**Longitudinal speed of sound, bulk modulus, Poisson's ratio and Young's modulus of crystals of two elements: calculated values**

The table lists the longitudinal speed of sound, bulk modulus, Poisson's ratio and Young's modulus of 15 crystals of two elements, as calculated with HISS in the unnamed plane-wave code.

```
crystal	longitudinal speed of sound (km/s)	bulk modulus (GPa)	Poisson's ratio	Young's modulus (GPa)
TaPd (R-3m)	4.36	208.91	0.3851	143.97
TaNb5 (F-43m)	5.28	200.83	0.3792	145.53
Au3N (ReO3 type)	3.48	115.18	0.3746	86.70
In2Rh (antifluorite)	4.19	111.69	0.3662	89.64
NiGe2 (fluorite)	4.89	128.61	0.3625	106.10
TaNb (R-3m)	4.94	208.45	0.3487	189.24
MgS (wurtzite)	6.60	61.71	0.3433	58.02
Al2Co (antifluorite)	6.86	134.32	0.3258	140.35
NiMo3 (Pm-3n)	6.60	291.35	0.3221	310.92
AlAg (WC type)	4.78	96.99	0.3083	111.56
Pt3Re (I4/mmm)	5.08	346.47	0.2956	424.86
Al2Ru (Cmcm)	7.19	192.28	0.2742	260.53
Al2Ru (Fddd)	7.63	197.59	0.2296	320.62
Lu2C (R-3m)	4.01	81.69	0.2277	133.48
ScCo (CsCl type)	6.89	137.88	0.1980	249.87
```

A tendency is seen for the bulk modulus to rise with the Young's modulus: a higher Young's modulus mostly goes with a higher bulk modulus. This tendency is not followed by Al2Ru (Cmcm) and TaPd. Although Al2Ru (Cmcm) has the higher Young's modulus (260.53 GPa, compared with 143.97 GPa for TaPd), its bulk modulus of 192.28 GPa is lower than the 208.91 GPa of TaPd. A deviation of the same kind is observed for Lu2C relative to Au3N. The Young's modulus of Lu2C is higher, at 133.48 GPa against 86.70 GPa, but a lower bulk modulus is obtained for it (81.69 GPa against 115.18 GPa).